Listed below are the Grüneisen parameter, entropy at 298 K and volume per atom of 11 crystals with the fluorite structure, as calculated in Quantum ESPRESSO with PBEsol.

| crystal | Grüneisen parameter at 300 K | entropy at 298 K (J/(K·mol of atoms)) | volume per atom (Å³) |
|---|---|---|---|
| CaF2 | 1.809 | 23.21 | 13.3 |
| SiPb2 | 1.365 | 52.04 | 28.3 |
| PbF2 | 2.722 | 37.26 | 17.1 |
| BaBr2 | 1.799 | 49.08 | 36.7 |
| PtSi2 | 1.766 | 26.86 | 15.9 |
| ScH2 | 0.990 | 9.34 | 8.8 |
| PtGe2 | 1.982 | 38.11 | 17.9 |
| PbCl2 | 2.817 | 45.32 | 27.6 |
| PtSn2 | 2.041 | 42.81 | 22.3 |
| SrCl2 | 1.811 | 37.92 | 27.4 |
| IrSn2 | 1.997 | 40.32 | 21.2 |

In most cases, a higher entropy at 298 K is accompanied by a larger volume per atom. IrSn2 departs from this tendency: its entropy at 298 K is higher than that of SrCl2 (40.32 J/(K·mol of atoms) against 37.92 J/(K·mol of atoms)), yet its volume per atom is smaller (21.2 Å³ against 27.4 Å³). Among these crystals, the volume per atom is largest for BaBr2 (36.7 Å³) and smallest for ScH2 (8.8 Å³).